### Effective hole mass and minimum direct gap across crystals of three elements

For 15 crystals of three elements, we calculated the effective hole mass and minimum direct gap with PBE+D4, using CP2K 2026.2, and collect the results here. Before these calculations, the crystal structures were relaxed with PBE. Mean atomic masses come from the chemical formulas, not from the calculations.

\begin{tabular}{lrrrr}
\hline
crystal & structure & hole mass (mₑ) & minimum direct gap (eV) & mean atomic mass (u) \\
\hline
Al2InSb3 & P3m1 & 0.095 & 0.49 & 89.01 \\
GaAlAs2 & P3m1 & 0.137 & 0.72 & 61.64 \\
Cd5Te2S3 & I-4m2 & 0.176 & 0.43 & 91.34 \\
Al5GaAs6 & Pmm2 & 0.199 & 1.41 & 54.51 \\
Zn7CdTe8 & R3m & 0.283 & 0.88 & 99.43 \\
Zn4CdS5 & I-4m2 & 0.354 & 1.66 & 53.42 \\
AlGa5N6 & R3 & 0.448 & 2.09 & 38.30 \\
MgZn4S5 & R3m & 0.460 & 2.08 & 44.61 \\
Al2CS & R3m & 0.483 & 1.83 & 24.51 \\
CaZn5O6 & P31m & 0.706 & 1.17 & 38.58 \\
Li2CS3 & C2/m & 0.992 & 0.74 & 20.35 \\
KCu7O4 & C2/m & 1.033 & 0.72 & 45.66 \\
NaCu7O4 & C2/m & 1.105 & 0.72 & 44.32 \\
InCu7O4 & C2/m & 1.378 & 0.64 & 51.97 \\
BaLi4N2 & I4\_1/amd & 2.050 & 1.09 & 27.59 \\
\hline
\end{tabular}

Of all entries, BaLi4N2 has the largest effective hole mass, at 2.050 mₑ, and Al2InSb3 the smallest, at 0.095 mₑ. On the whole, entries whose mean atomic mass is higher show a smaller effective hole mass. Compare InCu7O4 and AlGa5N6: InCu7O4 has the higher mean atomic mass, 51.97 u against 38.30 u, yet its effective hole mass of 1.378 mₑ is larger than the 0.448 mₑ found for AlGa5N6. Mean effective hole mass: 1.172 mₑ for the 3 crystals that contain copper, 0.532 mₑ for the others.